## Crystals of three elements, with calculated minimum direct gap and effective hole mass

For 7 crystals of three elements we calculated the minimum direct gap and effective hole mass with revPBE, using SIESTA, and collected the results in the table below.

<table>
<tr><th>crystal</th><th>minimum direct gap (eV)</th><th>hole mass (mₑ)</th></tr>
<tr><td>CdRh2O4 (spinel)</td><td>0.797</td><td>2.670</td></tr>
<tr><td>ZnRh2O4 (spinel)</td><td>0.894</td><td>2.343</td></tr>
<tr><td>ZrGeO4 (Cmmm)</td><td>1.054</td><td>1.802</td></tr>
<tr><td>Zr3SiO8 (Immm)</td><td>2.397</td><td>1.789</td></tr>
<tr><td>TiSi3O8 (P2/m)</td><td>1.178</td><td>1.713</td></tr>
<tr><td>In2Ge2O7 (C2/m)</td><td>1.410</td><td>1.323</td></tr>
<tr><td>VTl3Se4 (I-43m)</td><td>1.638</td><td>1.135</td></tr>
</table>

As a rule, the effective hole mass is smaller where the minimum direct gap is larger. This is a tendency, not a strict law. Compare Zr3SiO8 with In2Ge2O7. Although Zr3SiO8 has the larger minimum direct gap (2.397 eV, against 1.410 eV), its effective hole mass of 1.789 mₑ is larger than the 1.323 mₑ of In2Ge2O7. Zr3SiO8 has the largest minimum direct gap in the table, at 2.397 eV. The smallest minimum direct gap belongs to CdRh2O4, at 0.797 eV.